Calculations with r2SCAN in VASP gave volume per atom and formation energy for 10 crystals of space group Imma. The table collects the results.

| crystal | volume per atom (Å³) | formation energy (eV/atom) |
|---|---|---|
| LiBiI4 | 39.192 | -0.965 |
| MgAlGaO4 | 9.910 | -2.857 |
| MgZnO2 | 9.518 | -2.301 |
| Zr3TiN4 | 11.527 | -1.944 |
| AlInCdO4 | 12.149 | -2.194 |
| CrFe2O4 | 10.442 | -1.905 |
| TiSnSe4 | 25.267 | -0.805 |
| WMoS3O | 16.482 | -0.748 |
| HfSnSe4 | 26.780 | -0.936 |
| ZrSnSe4 | 27.170 | -0.938 |

The volume per atom is largest for LiBiI4 (39.192 Å³). It is smallest for MgZnO2 (9.518 Å³). A higher formation energy mostly goes with a larger volume per atom. This is a tendency, not a strict rule. Compare WMoS3O with LiBiI4. The formation energy of WMoS3O is higher: -0.748 eV/atom against -0.965 eV/atom. The volume per atom of WMoS3O is smaller: 16.482 Å³ against 39.192 Å³. The tendency also fails for CrFe2O4 and AlInCdO4. CrFe2O4 has the higher formation energy, with -1.905 eV/atom compared with -2.194 eV/atom. Its volume per atom of 10.442 Å³ is nonetheless smaller than the value of 12.149 Å³ for AlInCdO4. One element moves down its group in TiSnSe4 25.267 Å³, ZrSnSe4 27.170 Å³, HfSnSe4 26.780 Å³. The volume per atom does not change monotonically. Averaged over the 5 crystals that contain oxygen, the volume per atom is 11.700 Å³. Averaged over the others, it is 25.987 Å³.